Log entry: change in volume per atom and distance to the site's neighbours of point defects in crystals that contain lanthanum

For 10 point defects in crystals that contain lanthanum we now have change in volume per atom and distance to the site's neighbours, calculated at the PET-OMat-S level in UPET. They are all in the table.

| crystal | crystal structure | defect | change in volume (%) | mean distance to neighbours (Å) |
|---|---|---|---|---|
| LaYNb2O8 | C2 | H-doped, cell of 24 atoms | -1.097 | 1.936 |
| KLaTi2O6 | P4/mmm | 16.7% N | 1.760 | 2.034 |
| LaCuSbO | P4/nmm | 25% Ge | -4.900 | 2.410 |
| LaCu2Ge2 | I4/mmm | Ru-doped, cell of 25 atoms | 0.636 | 2.460 |
| La3NbO7 | Pnma | Sr-doped, cell of 44 atoms | 0.293 | 2.593 |
| LaAlO3 | Imma | 25% Ca | -1.182 | 2.704 |
| LaS | rock salt | 3.7% Se | 0.416 | 3.012 |
| La2SO2 | P-3m1 | 25% As, +3% biaxial strain in the (0001) plane | 1.559 | 3.105 |
| LaCu5 | P6/mmm | Sr-doped, cell of 36 atoms | 0.091 | 3.217 |
| La5Sb3 | P6_3/mcm | Zr-doped, cell of 32 atoms | -1.747 | 3.268 |

The distance to the site's neighbours of Zr-doped La5Sb3 is largest in the table at 3.268 Å, while that of H-doped LaYNb2O8 is smallest at 1.936 Å. In this table, change in volume per atom and distance to the site's neighbours don't show any clear relation. Among the crystals, 6 contain oxygen. Their mean distance to the site's neighbours is 2.464 Å, against 2.989 Å for the remaining ones.